Each row of the table is one of 7 crystals that contain sulfur, and the columns give the formation energy, mean nearest-neighbour distance and band gap. These values were obtained by calculation with PBE in GPAW 26.7.0.

```json
[
  {"crystal": "NaPS3 (C2/m)", "formation energy (eV/atom)": -0.59, "mean nearest-neighbour distance (Å)": 2.210, "band gap (eV)": 1.9},
  {"crystal": "Mg3CdS4 (Pm-3m)", "formation energy (eV/atom)": -1.20, "mean nearest-neighbour distance (Å)": 2.654, "band gap (eV)": 0.5},
  {"crystal": "MnCdS2 (P3m1)", "formation energy (eV/atom)": -0.57, "mean nearest-neighbour distance (Å)": 2.475, "band gap (eV)": 0.5},
  {"crystal": "K2Ge2CS (P3m1)", "formation energy (eV/atom)": 0.19, "mean nearest-neighbour distance (Å)": 2.555, "band gap (eV)": 0.0},
  {"crystal": "Hg2TeS (R-3m)", "formation energy (eV/atom)": 0.00, "mean nearest-neighbour distance (Å)": 2.888, "band gap (eV)": 0.0},
  {"crystal": "FeS (NiAs type)", "formation energy (eV/atom)": -0.24, "mean nearest-neighbour distance (Å)": 2.314, "band gap (eV)": 0.0},
  {"crystal": "LiCu3Ru2S6 (C2/m)", "formation energy (eV/atom)": -0.29, "mean nearest-neighbour distance (Å)": 2.230, "band gap (eV)": 0.0}
]
```

In this table, band gap and formation energy tend to pull against each other, with a larger band gap in most cases pairing with a lower formation energy. NaPS3 and Mg3CdS4 run against this tendency. NaPS3 has the larger band gap of the two (1.9 eV and 0.5 eV), while its formation energy is higher (-0.59 eV/atom and -1.20 eV/atom). For formation energy, the table runs from -1.20 eV/atom for Mg3CdS4 up to 0.19 eV/atom for K2Ge2CS. It is common for PBE to give band gaps below the measured values.